The following data cover 12 crystals that contain erbium. For each, the table gives the Fermi velocity, maximum atomic spin moment and degree of spin polarisation near the Fermi level, calculated with r2SCAN in VASP 6.6.1.

| crystal | mean Fermi velocity (×10⁵ m/s) | max. spin moment of an atom (μB) | degree of spin polarisation (%) |
|---|---|---|---|
| ErS (rock salt) | 0.713 | 2.44 | 92.96 |
| ErH2 (fluorite) | 0.554 | 2.62 | 89.56 |
| ErSb (rock salt) | 0.619 | 2.69 | 94.08 |
| ErAl3 (Cu3Au type) | 1.494 | 2.72 | 85.91 |
| ErCd (CsCl type) | 1.983 | 2.73 | 63.80 |
| ErAs (rock salt) | 0.560 | 2.76 | 96.12 |
| LiErHg2 (Heusler) | 3.461 | 2.78 | 54.87 |
| ErMg (CsCl type) | 1.499 | 2.78 | 56.23 |
| ErNiBi (half-Heusler) | 1.154 | 2.85 | 81.58 |
| ErNiSb (half-Heusler) | 0.193 | 2.88 | 98.86 |
| ErAlAu (half-Heusler) | 2.291 | 2.90 | 26.63 |
| ErP (rock salt) | 0.419 | 2.92 | 96.29 |

Of the crystals listed, ErP has the largest maximum atomic spin moment, at 2.92 μB, and ErS has the smallest maximum atomic spin moment, at 2.44 μB. In this table the degree of spin polarisation near the Fermi level and the maximum atomic spin moment show no clear relation to each other. Of the crystals listed, 3 have the half-Heusler structure. Their mean maximum atomic spin moment is 2.88 μB, while that of the others is 2.72 μB. Consider ErP 2.92 μB, ErAs 2.76 μB, ErSb 2.69 μB. Here one element moves down its group while the rest stay the same, and the maximum atomic spin moment decreases each time.